Calculated density, minimum optical phonon frequency, mean nearest-neighbour distance and maximum zone-centre phonon frequency without LO shift of crystals that contain lead

Each row of the table corresponds to one of 8 crystals that contain lead and gives its density, minimum optical phonon frequency, mean nearest-neighbour distance and maximum zone-centre phonon frequency without LO shift. The values were calculated with PET-OMAD-S using UPET.

| crystal | density (g/cm³) | min. optical phonon at Γ (cm⁻¹) | mean nearest-neighbour distance (Å) | max. phonon at Γ, no LO shift (cm⁻¹) |
|---|---|---|---|---|
| CdPbTeS (R3m) | 7.6 | 63.95 | 2.87 | 177.0 |
| Li4Ag2PbBi (R3m) | 7.4 | 34.43 | 2.87 | 309.8 |
| SiPbC2 (P-4m2) | 7.8 | 183.47 | 2.01 | 678.4 |
| Si2Ge3Pb (Cm) | 5.5 | 28.58 | 2.44 | 374.8 |
| Mg2PbPBr3 (P4/mmm) | 4.8 | 14.63 | 2.83 | 219.6 |
| Si3Ge4Pb (P3m1) | 5.1 | 31.37 | 2.44 | 375.9 |
| Sn2Pb2TeSe3 (P4/mmm) | 7.3 | -60.52 | 3.06 | 112.0 |
| Zn2Pb2TeSe3 (Pm) | 6.8 | 30.51 | 2.57 | 209.3 |

Of all entries, SiPbC2 has the highest density, at 7.8 g/cm³, while Mg2PbPBr3 has the lowest density, at 4.8 g/cm³. Across the table, crystals with a higher minimum optical phonon frequency tend to have a higher density as well, although the trend is not strict. An example that runs the other way is Si3Ge4Pb, whose minimum optical phonon frequency of 31.37 cm⁻¹ is higher than the -60.52 cm⁻¹ of Sn2Pb2TeSe3, while its density, 5.1 g/cm³, is lower than the 7.3 g/cm³ found for Sn2Pb2TeSe3. Taken together, the 3 crystals in the table that contain tellurium reach a mean density of 7.2 g/cm³, while the others average 6.1 g/cm³.

By convention, imaginary phonon frequencies appear in the tables as negative values, so a negative entry signals that the structure is unstable in this form.